Calculated maximum atomic spin moments for crystals that contain manganese

This table holds maximum atomic spin moments for 14 crystals that contain manganese. The values come from r2SCAN calculations run in VASP. These calculations start from structures that had already been relaxed with PBE+U. The column for mean atomic mass is taken from the formula, not from the calculations.

```
crystal              mean atomic mass (u)  max. spin moment of an atom (μB)
MnFe3SiO7 (P6_3)                     30.2                              3.66
Li5MnF8 (Cmmm)                       17.3                              3.73
Na5Mn6O12 (P1)                       27.7                              3.75
Mn6CoHgO12 (R-3)                     39.1                              3.82
Cs2VMnF8 (P2/c)                      43.6                              3.85
Mn2FeAsO7 (Cm)                       32.1                              4.04
MnSO3F (P2_1/c)                      25.7                              4.41
MnAgMoO4 (Imma)                      46.1                              4.49
HfMn2CrO6 (Pmm2)                     43.6                              4.53
MnHg3OF6 (P6_3mc)                    71.5                              4.56
Mg2MnAs2O8 (P2_1/c)                  29.3                              4.57
NaTi2MnF11 (C2/m)                    25.5                              4.61
RbMnSO4 (P2_1/c)                     33.8                              4.61
NaMnAlF6 (P321)                      24.3                              4.65
```

Of all entries, NaMnAlF6 has the largest maximum atomic spin moment (4.65 μB) and MnFe3SiO7 the smallest maximum atomic spin moment (3.66 μB). Knowing the mean atomic mass of a crystal in this table tells little about its maximum atomic spin moment. Keep in mind that these calculations say nothing about whether every crystal here can actually be made. Some exist only on paper.